We report the band gaps of 17 crystals of space group P3m1, calculated at the HSE06 level with the unnamed code. Structural relaxation was done separately, with PBE. The mean atomic mass is not a calculated result but follows directly from the formula.

\begin{tabular}{lrr}
\hline
crystal & mean atomic mass (u) & band gap (eV) \\
\hline
AlGaInAs3 & 72.72 & 0.8 \\
MgZnSeS & 50.18 & 2.8 \\
Mg4SiSn3P8 & 45.58 & 0.2 \\
LiInTeSe & 82.08 & 0.9 \\
ZrCrSiN3 & 35.55 & 0.0 \\
Cu3SeS2 & 55.62 & 0.0 \\
Sc2GaInN4 & 41.31 & 2.3 \\
Al2SbAs & 62.66 & 0.9 \\
Ga2PN & 46.11 & 0.0 \\
AlIn2Sb3 & 103.65 & 0.5 \\
ZnHgO2 & 74.49 & 0.4 \\
MgZnSe2 & 61.91 & 2.6 \\
B2AsN & 27.64 & 0.3 \\
Hg3TeS2 & 132.25 & 0.0 \\
Y2Al3BN6 & 29.47 & 2.9 \\
GaB2Sb2As & 68.30 & 0.0 \\
AlIn2P3 & 58.26 & 1.8 \\
\hline
\end{tabular}

For the 3 crystals that contain zinc, the band gap averages 1.9 eV. The other crystals average 0.8 eV. No clear trend links the band gap to the mean atomic mass within this table.